Record of density and lattice parameter a for crystals with the zinc-blende structure

For 9 crystals with the zinc-blende structure, the density and lattice parameter a were calculated with PBEsol using VASP 6.6.1. The results are tabulated below. The column for mean atomic mass came from the chemical formula alone, not from any calculation.

```
crystal  mean atomic mass (u)  density (g/cm³)  a (Å)
LaMg                       82              2.9   7.21
KCl                        37              1.5   6.96
SnSe                       99              4.5   6.66
SmS                        91              4.7   6.35
GeS                        52              3.2   5.99
TiGe                       60              4.2   5.76
BeSe                       44              4.3   5.14
MnO                        35              4.5   4.72
VH                         26              5.3   4.03
```

Crystals with a higher mean atomic mass mostly had a larger lattice parameter a as well. Against this tendency, the lattice parameter a of TiGe (5.76 Å) was smaller than that of KCl (6.96 Å), even though TiGe had the higher mean atomic mass (60 u against 37 u).

Another exception was found for SnSe and LaMg. SnSe showed a higher mean atomic mass than LaMg, 99 u against 82 u, while its lattice parameter a was smaller, 6.66 Å against 7.21 Å. At the top of the range for lattice parameter a stood LaMg with 7.21 Å, and at the bottom stood VH with 4.03 Å.